Computed elastic constant C33, mean nearest-neighbour distance and elastic constant C11 for crystals that contain zinc

We used UPET with PET-OMat-S to calculate the elastic constant C33, mean nearest-neighbour distance and elastic constant C11 of 10 crystals that contain zinc. The table shows the values. Unlike the other columns, the mean atomic mass comes from the formula, not from the calculations.

```
crystal	C33 (GPa)	mean nearest-neighbour distance (Å)	C11 (GPa)	mean atomic mass (u)
ZnCdTe2 (P3m1)	75.87	2.73	59	108.25
ZnCd2Te2Se (I-4m2)	52.60	2.70	65	104.06
ZnPbS2 (P3m1)	46.72	2.49	66	84.17
MgZn5Te3Se3 (P3m1)	88.40	2.55	75	80.91
ZnPtP2 (R3m)	108.70	2.32	121	80.60
Zn3TeS2 (I-4m2)	78.48	2.43	105	64.64
LaMg2Zn2 (I4/mmm)	86.50	2.83	49	63.66
Zn2BeSe2S (P3m1)	135.42	2.33	106	54.96
ZnCdC2S6 (R-3)	55.75	1.90	95	39.42
Li2NbZnO4 (P-6m2)	176.13	1.97	184	29.52
```

The elastic constant C11 is highest for Li2NbZnO4 and lowest for LaMg2Zn2. There is a tendency for the elastic constant C11 to decrease as the mean nearest-neighbour distance increases. Compare ZnPtP2 and ZnCdC2S6. The mean nearest-neighbour distance is 2.32 Å for ZnPtP2 and 1.90 Å for ZnCdC2S6. The elastic constant C11 of ZnPtP2, 121 GPa, is nevertheless higher than that of ZnCdC2S6, 95 GPa.